**Crystals that contain lanthanum: minimum optical phonon frequency, longitudinal speed of sound, transverse speed of sound and mean nearest-neighbour distance**

The table below lists the calculated minimum optical phonon frequency, longitudinal speed of sound, transverse speed of sound and mean nearest-neighbour distance of 13 crystals that contain lanthanum. All values were obtained with SevenNet-l3i5 in SevenNet.

```
crystal,min. optical phonon at Γ (cm⁻¹),longitudinal speed of sound (km/s),transverse speed of sound (km/s),mean nearest-neighbour distance (Å)
LaYAl2O6 (Fm-3m),-218.23,7.824,4.52,2.040
LaTiAl2O6 (P-3m1),93.67,7.011,3.41,1.934
KLaZr2O6 (Pmm2),44.44,6.404,3.39,2.198
NaLaHf2O6 (P4/mmm),-84.08,6.131,3.30,2.209
LaYAl2O6 (P2_1/c),-86.56,6.080,3.30,1.866
La2ScInO6 (C2/m),46.99,5.938,3.09,2.166
La2AlFeO6 (Fm-3m),-185.79,5.836,3.71,2.065
La3AlO6 (Amm2),80.26,5.610,2.83,2.131
La2O3 (P-3m1),95.39,4.863,2.21,2.443
LaAs3O9 (C222_1),32.81,4.365,2.21,1.755
La2YAu3O6 (C2/m),46.28,4.075,1.60,2.120
LaAlNiSb (Pmn2_1),42.18,3.985,2.06,2.686
LaAl2Pb2 (P-3m1),44.63,3.113,1.48,2.950
```

There is a general tendency for the transverse speed of sound to be higher in crystals whose longitudinal speed of sound is higher. Against this trend, NaLaHf2O6 has a higher longitudinal speed of sound than La2AlFeO6 (6.131 km/s versus 5.836 km/s), and still the transverse speed of sound of NaLaHf2O6 is lower: 3.30 km/s against 3.71 km/s. When reading the phonon table, treat each negative frequency as an imaginary one. A structure with an imaginary frequency is not stable in this form.